Computed density and mean nearest-neighbour distance of crystals of three elements

The table summarizes the density and mean nearest-neighbour distance computed for 9 crystals of three elements, using the PBEsol method as implemented in Quantum ESPRESSO. The values of the mean atomic mass are derived from the composition alone and are not results of the calculations.

\begin{tabular}{lrrr}
\hline
crystal & density (g/cm³) & mean atomic mass (u) & mean nearest-neighbour distance (Å) \\
\hline
InB2N3 (Cmc2\_1) & 5.955 & 30 & 1.67 \\
MgTi4O8 (R-3m) & 3.962 & 26 & 1.99 \\
AlB2Sb3 (P3m1) & 5.419 & 69 & 2.35 \\
In5As4P (I-4m2) & 5.439 & 90 & 2.61 \\
Ge3SnSe4 (Cmmm) & 5.983 & 82 & 2.79 \\
Sc4Al3Ru (Im-3m) & 4.182 & 45 & 2.86 \\
Ba2HfTe4 (I4/mmm) & 6.159 & 138 & 2.96 \\
Sn4TeSe3 (Pm-3m) & 6.378 & 105 & 3.01 \\
RbKBr2 (P4/mmm) & 3.141 & 71 & 3.35 \\
\hline
\end{tabular}

In most cases, the mean atomic mass is higher where the mean nearest-neighbour distance is larger. One counterexample is found in Sc4Al3Ru, whose mean nearest-neighbour distance is larger than that of In5As4P (2.86 Å against 2.61 Å) while its mean atomic mass is lower (45 u against 90 u). Among the crystals listed, RbKBr2 exhibits the largest mean nearest-neighbour distance, at 3.35 Å, while InB2N3 exhibits the smallest, at 1.67 Å.